The surface energy, ionisation energy, band gap and electron affinity of 6 films that contain lithium were calculated with PBE in Quantum ESPRESSO, and the results are collected in the following table.

| crystal | crystal structure | film | surface energy (J/m²) | ionisation energy (eV) | band gap (eV) | electron affinity (eV) |
|---|---|---|---|---|---|---|
| Li3LaSeC(11-20) | P3m1 | 6.1 Å | 0.7 | 3.153 | 1.0 | 2.2 |
| Li2Zn2AsP(11-20) | R3m | 8.3 Å | 0.5 | 4.071 | 1.1 | 2.9 |
| Li2TaSbO6(11-20) | R-3 | 10.4 Å | 1.2 | 7.104 | 2.3 | 4.8 |
| Li2O(311) | antifluorite | 12.6 Å | 1.4 | 4.229 | 2.7 | 1.6 |
| Li4AgCl5(100) | I4/mmm | 3.7 Å | 0.2 | 6.376 | 3.3 | 3.1 |
| LiNbO3(10-11) | R-3 | 17.3 Å | 0.6 | 7.404 | 3.7 | 3.7 |

With 3.7 eV, LiNbO3(10-11) has the largest band gap of all entries, whereas the band gap of Li3LaSeC(11-20), 1.0 eV, is the smallest. A larger band gap is, for most entries, accompanied by a higher ionisation energy. The trend does not hold for Li2O(311) and Li2TaSbO6(11-20). Although the band gap of Li2O(311), 2.7 eV, is larger than that of Li2TaSbO6(11-20), 2.3 eV, the ionisation energy of Li2O(311) (4.229 eV) is lower than that of Li2TaSbO6(11-20) (7.104 eV). The 3 crystals that contain oxygen have a mean band gap of 2.9 eV, compared with 1.8 eV for the others.